For 14 crystals of space group P3m1 that contain selenium, the table gives the lattice parameter a, density and elastic constant C12 as SevenNet-l3i5+D3(BJ) calculations in SevenNet 0.13.0 yield them. The mean atomic mass in the table follows from the formula and not from the calculations.

| crystal | a (Å) | density (g/cm³) | mean atomic mass (u) | C12 (GPa) |
|---|---|---|---|---|
| Al4TeSeS2 | 3.7156 | 3.171 | 47.3 | 24.2 |
| Al4Se3S | 3.6925 | 3.239 | 47.1 | 33.3 |
| Al2Ga6TeSe7 | 3.8034 | 4.723 | 72.0 | 29.6 |
| Sn3SeS5 | 3.6890 | 4.741 | 66.2 | 41.9 |
| Ga4Se3S | 3.7350 | 4.767 | 68.5 | 38.3 |
| Ga3InSe4 | 3.8382 | 5.168 | 80.0 | 34.3 |
| ZrHfSn2Se2S6 | 3.6770 | 5.171 | 71.5 | 36.5 |
| In4Se3S | 4.0072 | 5.216 | 91.0 | 32.5 |
| GaIn3Se4 | 3.9799 | 5.322 | 91.3 | 31.5 |
| Mo4SeS7 | 3.1683 | 5.375 | 57.3 | 82.5 |
| HfSn3Se6S2 | 3.7635 | 5.965 | 89.4 | 37.4 |
| LaAgSeO | 4.1713 | 6.138 | 85.4 | 71.0 |
| Cd3Hg3Se5S | 4.3207 | 6.607 | 113.8 | 45.9 |
| W2Mo2SeS7 | 3.1710 | 6.741 | 71.9 | 83.2 |

As a rule, the crystals with the higher density also show the higher elastic constant C12. One exception involves GaIn3Se4 and Sn3SeS5. Although GaIn3Se4 has the higher density, with 5.322 g/cm³ against 4.741 g/cm³, its elastic constant C12 of 31.5 GPa is lower than that of Sn3SeS5, 41.9 GPa.

The comparison of In4Se3S with Ga4Se3S gives a further counterexample. Here In4Se3S has the higher density (5.216 g/cm³ against 4.767 g/cm³), and its elastic constant C12 nonetheless is lower (32.5 GPa against 38.3 GPa). The density hardly separates GaIn3Se4 from Mo4SeS7, at 5.322 g/cm³ and 5.375 g/cm³, while the elastic constant C12 does, at 31.5 GPa and 82.5 GPa.